# Table of elastic constant C12, elastic constant C33 and elastic constant C13 for crystals that contain aluminium

Here are 10 crystals that contain aluminium with their elastic constant C12, elastic constant C33 and elastic constant C13. The values come from BEEF-vdW calculations run in VASP.

```
crystal      structure  C12 (GPa)  C33 (GPa)  C13 (GPa)
AlGaIn2Sb4       P-4m2      17.21       58.7      28.83
Mg2Al2Te2S3      P-3m1      26.08       21.8       4.77
AlAgTe2          I-42d      31.29       49.6      33.19
AlCuTe2          I-42d      36.12       66.6      37.38
NbAl            P4/mmm      38.00      207.8     106.34
Mg2AlAgSe4       I-42m      39.34       56.3      39.64
TiAl            P4/mmm      58.87      170.2      86.88
Al4Co2AgRu      I4/mmm      92.76      203.2     125.47
Al4Co2RhRu      I4/mmm      93.59      333.3     113.72
AlGaIr2         P4/mmm     175.50      234.6     203.45
```

The highest elastic constant C12 belongs to AlGaIr2 (175.50 GPa), the lowest to AlGaIn2Sb4 (17.21 GPa). On the whole, elastic constant C13 goes up with elastic constant C12: where the elastic constant C12 is higher, the elastic constant C13 tends to be higher too. Mg2Al2Te2S3 and AlGaIn2Sb4 go against this. Mg2Al2Te2S3 has the higher elastic constant C12 of the two (26.08 GPa against 17.21 GPa), yet its elastic constant C13 is lower: 4.77 GPa against 28.83 GPa. Splitting the table: 3 crystals contain tellurium, and their mean elastic constant C12 is 31.16 GPa, against 73.61 GPa for the remaining ones.